Band gaps of crystals that contain germanium

The band gaps in this table were calculated for 8 crystals that contain germanium with LDA. The calculations were run in VASP 6.6.1. Structural relaxation had been done earlier, with PBEsol. The mean atomic mass is included for comparison. It follows from the formula and was not calculated.

| crystal | mean atomic mass (u) | band gap (eV) |
|---|---|---|
| TiGeO4 (P-3m1) | 30.75 | 3.0 |
| ZrSiGe2O6 (Pmm2) | 36.06 | 1.6 |
| Si10Ge5Sn (P1) | 47.67 | 0.4 |
| LuTaGe2O6 (P4/mmm) | 59.72 | 0.1 |
| TiWSi2Ge2 (C2) | 72.19 | 0.0 |
| NbGe2 (P6_222) | 79.39 | 0.0 |
| Cu4SiGeSb4 (Amm2) | 84.19 | 0.0 |
| Au4SiGeSb4 (Amm2) | 137.56 | 0.0 |

Taken as a whole, the table shows a tendency for the band gap to be smaller in crystals whose mean atomic mass is higher. The 3 crystals that contain oxygen have a mean band gap of 1.6 eV, and the others one of 0.1 eV. Band gaps calculated with LDA are usually smaller than measured ones.